## Density and volume per atom in crystals that contain phosphorus from calculations

For 12 crystals that contain phosphorus, the density and volume per atom were calculated with PBEsol. The calculations were done in Quantum ESPRESSO. The table shows the results. The mean atomic mass column was not calculated. It comes from the formula of each crystal.

```
crystal,structure,density (g/cm³),mean atomic mass (u),volume per atom (Å³)
MoP,P6_3/mmc,7.466,63.46,14.12
Ga4PN3,P-43m,5.476,43.99,13.34
In5Sb3P2,R3m,5.418,100.13,30.69
KSrNbPO6,F-43m,5.362,34.66,10.73
In4AsP3,P-43m,5.003,78.39,26.02
Al2Ga3Sb3P2,Imm2,4.587,69.04,24.99
AlGaPN,Pmm2,3.904,35.42,15.06
Al2Ga3P4N,R3m,3.628,40.10,18.35
B4PN3,Amm2,3.311,14.53,7.29
Mg2PBr,P-6m2,2.727,39.87,24.28
NaLi2P,Heusler,1.886,16.96,14.93
Li9P2N,R-3m,1.177,11.53,16.27
```

The highest density in the table belongs to MoP (7.466 g/cm³). The lowest density belongs to Li9P2N (1.177 g/cm³). Most crystals with a higher mean atomic mass also show a higher density. This does not have to hold for every pair. Comparing In4AsP3 and Ga4PN3 shows an exception. The mean atomic mass is higher for In4AsP3 (78.39 u) than for Ga4PN3 (43.99 u). The density, however, is lower for In4AsP3 (5.003 g/cm³) than for Ga4PN3 (5.476 g/cm³). The atoms of In4AsP3 are heavier, but In4AsP3 is still less dense than Ga4PN3. The reason is that its atoms take up more room. The volume per atom is 26.02 Å³ for In4AsP3 and 13.34 Å³ for Ga4PN3. Density is mean atomic mass divided by volume per atom, so the larger volume decides it. Al2Ga3P4N and KSrNbPO6 are another exception. Al2Ga3P4N has the higher mean atomic mass, with 40.10 u against 34.66 u. Still, its density of 3.628 g/cm³ is lower than the 5.362 g/cm³ of KSrNbPO6. Why is Al2Ga3P4N less dense than KSrNbPO6, even with its heavier atoms? The answer lies in the volume per atom. In Al2Ga3P4N it is 18.35 Å³. In KSrNbPO6 it is 10.73 Å³. The larger volume outweighs the extra mass.